The table lists the longitudinal speed of sound and Young's modulus of 9 crystals of space group Immm, as calculated with PBEsol in the unnamed code. Mean atomic masses are taken from the chemical formula and are not results of the calculations.

| crystal | longitudinal speed of sound (km/s) | mean atomic mass (u) | Young's modulus (GPa) |
|---|---|---|---|
| WSi3O8 | 9.0 | 33.01 | 425.58 |
| Sc2AlSi2 | 7.8 | 34.61 | 174.34 |
| Hf3WO8 | 6.0 | 70.61 | 222.98 |
| PdW2B2 | 5.9 | 99.14 | 370.24 |
| PdRh2 | 5.9 | 104.08 | 320.81 |
| HfSi2 | 5.5 | 78.22 | 201.47 |
| Al2Se3 | 4.9 | 58.18 | 96.82 |
| Y2TaAs3O | 4.9 | 85.65 | 108.10 |
| Pb3SeS2 | 3.5 | 127.45 | 80.01 |

The Young's modulus ranges from 80.01 GPa for Pb3SeS2 to 425.58 GPa for WSi3O8. Where the Young's modulus is higher, the longitudinal speed of sound is usually higher too. PdW2B2 does not follow this tendency. Compared with Sc2AlSi2, it has the higher Young's modulus (370.24 GPa against 174.34 GPa), but the lower longitudinal speed of sound (5.9 km/s against 7.8 km/s).